**Table: mean nearest-neighbour distance, maximum zone-centre phonon frequency without LO shift and minimum optical phonon frequency, crystals of three elements**

Table of mean nearest-neighbour distance, maximum zone-centre phonon frequency without LO shift and minimum optical phonon frequency, calculated with PBE in VASP, covering 8 crystals of three elements.

| crystal | mean nearest-neighbour distance (Å) | max. phonon at Γ, no LO shift (cm⁻¹) | min. optical phonon at Γ (cm⁻¹) |
|---|---|---|---|
| FeRu2Si (Heusler) | 2.5562 | 289.7 | 217 |
| Pb5SeS4 (Immm) | 3.0016 | 217.4 | 12 |
| Zr2HfN3 (I4/mmm) | 2.2566 | 495.5 | 140 |
| AlCuSe2 (I-42d) | 2.4338 | 348.6 | 59 |
| Si6GeSn5 (P3m1) | 2.5033 | 442.6 | 36 |
| Co2AgIr (P4/mmm) | 2.6543 | 227.9 | 95 |
| ZrSnTe (P4/nmm) | 3.0218 | 205.4 | 76 |
| TiSnO4 (Pmma) | 1.8496 | 946.2 | −122 |

Most crystals with a larger mean nearest-neighbour distance have a lower maximum zone-centre phonon frequency without LO shift, but the trend is not strict. The trend fails for Si6GeSn5 and AlCuSe2. Although the mean nearest-neighbour distance of Si6GeSn5 is larger (2.5033 Å, against 2.4338 Å), its maximum zone-centre phonon frequency without LO shift is higher, at 442.6 cm⁻¹ against 348.6 cm⁻¹. Range of mean nearest-neighbour distance: from 1.8496 Å for TiSnO4 up to 3.0218 Å for ZrSnTe.

Where the table shows a negative frequency, read it as imaginary. It indicates that the structure is unstable in this form.